The values in the table were obtained from SevenNet-0 calculations in SevenNet 0.13.0 and cover the change in volume per atom and distance to the site's neighbours of 10 point defects in crystals that contain gallium.

| crystal | crystal structure | defect | change in volume (%) | mean distance to neighbours (Å) |
|---|---|---|---|---|
| Al2GaN3 | P3m1 | 16.7% C | 2.77 | 1.978 |
| Ti2GaCuO6 | R3 | In-doped, cell of 40 atoms | 2.51 | 2.171 |
| Ga3SbAs2 | P3m1 | 3.7% Pb | 1.94 | 2.810 |
| Al2GaInN4 | Pm | Sn-doped, cell of 32 atoms | 1.94 | 2.116 |
| ScGa2InO6 | R3 | 12.5% Zn | 1.17 | 2.154 |
| Ga5As3P2 | R3m | Sb-doped, cell of 40 atoms | 1.03 | 2.604 |
| Ga5AsP4 | I-4 | Sb-doped, cell of 40 atoms | 0.84 | 2.600 |
| Al5GaN6 | P3m1 | C-doped, cell of 48 atoms | 0.40 | 1.948 |
| AlGa5As6 | P3m1 | Ti-doped, cell of 36 atoms | 0.14 | 2.458 |
| Ga3In2N5 | R3m | 12.5% Sn | -0.34 | 2.080 |

The values did not reveal any clear link between the change in volume per atom and the distance to the site's neighbours. In this set, the distance to the site's neighbours was largest for Ga3SbAs2 with 3.7% Pb, with 2.810 Å, and smallest for C-doped Al5GaN6, with 1.948 Å.